**Density of states near the Fermi level and maximum atomic spin moment of crystals that contain lanthanum**

Below are density of states near the Fermi level and maximum atomic spin moment of 10 crystals that contain lanthanum, calculated with PBE+U using GPAW. All structures had been relaxed with PBEsol before these runs.

<table>
<tr><th>crystal</th><th>structure</th><th>DOS within 0.2 eV of the Fermi level (states/eV per atom)</th><th>max. spin moment of an atom (μB)</th></tr>
<tr><td>LaFeO3</td><td>cubic perovskite</td><td>0.13</td><td>4.201</td></tr>
<tr><td>La2AlFeO6</td><td>P4/mmm</td><td>0.03</td><td>4.174</td></tr>
<tr><td>La2MnFeO6</td><td>R-3</td><td>0.21</td><td>4.041</td></tr>
<tr><td>La2TiFeO6</td><td>P4/mmm</td><td>0.22</td><td>3.982</td></tr>
<tr><td>KLaHfFeO6</td><td>F-43m</td><td>0.13</td><td>3.697</td></tr>
<tr><td>LaTi2FeO6</td><td>I-42m</td><td>0.38</td><td>3.622</td></tr>
<tr><td>La2VCoO6</td><td>P4/mmm</td><td>0.33</td><td>3.009</td></tr>
<tr><td>La2VCoSe6</td><td>P4/mmm</td><td>0.35</td><td>1.924</td></tr>
<tr><td>CaLaCo2O6</td><td>Fm-3m</td><td>0.82</td><td>1.856</td></tr>
<tr><td>La2VCoS6</td><td>P4/mmm</td><td>0.21</td><td>1.783</td></tr>
</table>

LaFeO3 has the largest maximum atomic spin moment (4.201 μB), La2VCoS6 the smallest (1.783 μB). The density of states near the Fermi level and the maximum atomic spin moment tend to move in opposite directions: higher density of states near the Fermi level, smaller maximum atomic spin moment.

LaTi2FeO6 and La2VCoS6 go against this: LaTi2FeO6 has the higher density of states near the Fermi level (0.38 states/eV per atom vs 0.21 states/eV per atom), yet its maximum atomic spin moment is larger (3.622 μB vs 1.783 μB). La2MnFeO6 is likewise an exception. Compared with KLaHfFeO6, it has the higher density of states near the Fermi level (0.21 states/eV per atom against 0.13 states/eV per atom), while its maximum atomic spin moment (4.041 μB) is larger than that of KLaHfFeO6 (3.697 μB). The maximum atomic spin moment averages 2.143 μB over the 4 crystals that contain cobalt and 3.953 μB over the rest.